The entries in the table are the maximum zone-centre phonon frequency without LO shift, longitudinal speed of sound and elastic constant C44 of 7 crystals that contain zinc, computed with MACE-MPA-0 in MACE.

| crystal | structure | max. phonon at Γ, no LO shift (cm⁻¹) | longitudinal speed of sound (km/s) | C44 (GPa) |
|---|---|---|---|---|
| CaZnO2 | R3m | 481 | 5.6 | 12.30 |
| CaZn2CdO4 | P3m1 | 523 | 5.1 | 13.15 |
| Mg2Zn2CdSe5 | R3m | 310 | 4.1 | 15.78 |
| Zn6Te5Se | P31m | 185 | 3.8 | 18.19 |
| MgZnO2 | P3m1 | 507 | 6.7 | 40.90 |
| Y3Zn2Cu | P4/mmm | 135 | 4.3 | 41.25 |
| Sc4ZnCdO8 | F-43m | 622 | 7.0 | 76.72 |

- On the whole, the longitudinal speed of sound is higher where the maximum zone-centre phonon frequency without LO shift is higher.
- CaZn2CdO4 and CaZnO2 show that the rule can fail. The maximum zone-centre phonon frequency without LO shift is higher for CaZn2CdO4 (523 cm⁻¹) than for CaZnO2 (481 cm⁻¹), whereas the longitudinal speed of sound is lower for CaZn2CdO4 (5.1 km/s) than for CaZnO2 (5.6 km/s).
- The maximum zone-centre phonon frequency without LO shift ranges from 135 cm⁻¹ for Y3Zn2Cu to 622 cm⁻¹ for Sc4ZnCdO8.
- If we separate the 4 crystals that contain oxygen from the others, their mean maximum zone-centre phonon frequency without LO shift is 533 cm⁻¹ against 210 cm⁻¹.